**Volume per atom and density of crystals that contain lead: calculated values**

The following table covers 10 crystals that contain lead. The volume per atom and density given there were calculated in VASP 6.6.1 with PBEsol. The mean atomic mass follows from the formula alone and was not calculated.

| crystal | structure | mean atomic mass (u) | volume per atom (Å³) | density (g/cm³) |
|---|---|---|---|---|
| Pd3PbC | Pm-3m | 107.69 | 15.1 | 11.88 |
| Pb2S3 | Pm-3m | 102.12 | 26.4 | 6.42 |
| PbSe | Cmcm | 143.09 | 27.6 | 8.59 |
| PbS | P6_3mc | 119.63 | 26.2 | 7.57 |
| PbS | NiAs type | 119.63 | 26.0 | 7.65 |
| PbSe2 | fluorite | 121.71 | 28.3 | 7.14 |
| PbSe | NiAs type | 143.09 | 28.7 | 8.27 |
| PbSnS2 | Pmc2_1 | 97.51 | 24.3 | 6.65 |
| MgPbO2 | I-42d | 65.88 | 16.0 | 6.84 |
| PbS | WC type | 119.63 | 25.8 | 7.69 |

In the table, PbSe (NiAs type) has the largest volume per atom and Pd3PbC the smallest volume per atom, with values of 28.7 Å³ and 15.1 Å³ respectively. Crystals with a larger volume per atom tend, on the whole, to have a higher mean atomic mass as well. An exception can be seen in Pb2S3, whose volume per atom (26.4 Å³) is larger than that of PbS (WC type) (25.8 Å³), while its mean atomic mass (102.12 u) is lower than that of PbS (WC type) (119.63 u). Comparing PbSnS2 with Pd3PbC gives a further counterexample: the volume per atom is 24.3 Å³ for PbSnS2 and 15.1 Å³ for Pd3PbC, whereas the mean atomic mass is 97.51 u for PbSnS2 and 107.69 u for Pd3PbC, so the mean atomic mass of PbSnS2 is lower despite its larger volume per atom. Of the crystals in the table, 3 contain selenium. Their mean volume per atom is 28.2 Å³, while that of the others is 22.8 Å³.